Calculations with r2SCAN, performed in the unnamed code, provide the defect formation energy, outward shift of the neighbours and maximum shift of a host atom of the 10 phosphorus vacancies shown below.

```
crystal     crystal structure                                               defect  defect formation energy (eV)  mean outward shift of neighbours (Å)  max. shift of a host atom (Å)
Al2In5P5N2               Imm2            P vacancy (site 5 of 5), cell of 27 atoms                         2.267                                 -0.21                          0.363
In5Sb2P3                  R3m            P vacancy (site 3 of 3), cell of 29 atoms                         2.783                                 -0.18                          0.517
Al3AsP2                  P3m1            P vacancy (site 1 of 2), cell of 23 atoms                         4.512                                 -0.14                          0.459
GaIn3P4                  Amm2  P vacancy (next to 1 Ga and 3 In), cell of 31 atoms                         2.786                                 -0.14                          0.717
Ga4AsP3                  Amm2            P vacancy (site 2 of 2), cell of 31 atoms                         3.776                                 -0.12                          0.451
NbPS                     Immm                          P vacancy, cell of 29 atoms                         1.467                                 -0.01                          0.300
Co3Ni3P4                 Pmm2  P vacancy (next to 4 Co and 3 Ni), cell of 29 atoms                         2.182                                  0.07                          0.224
MoPBr                       –                   P vacancy, sheet, cell of 35 atoms                         2.001                                  0.07                          0.344
GaInP2                   R-3m                          P vacancy, cell of 27 atoms                        -0.512                                  0.20                          0.250
InBP2                    P3m1            P vacancy (4-fold site), cell of 35 atoms                        -0.052                                  0.35                          0.401
```

Across the table, the outward shift of the neighbours is usually smaller where the defect formation energy is higher. Against this tendency, the outward shift of the neighbours of the P vacancy in Ga4AsP3 is larger than that of the P vacancy in Al2In5P5N2, -0.12 Å as opposed to -0.21 Å, even though the P vacancy in Ga4AsP3 has the higher defect formation energy of the two (3.776 eV as opposed to 2.267 eV). At 0.35 Å, the P vacancy in InBP2 has the largest outward shift of the neighbours in the table, and the P vacancy in Al2In5P5N2, at -0.21 Å, has the smallest. Defect energies here are for neutral defects, with atoms exchanged with the pure elements.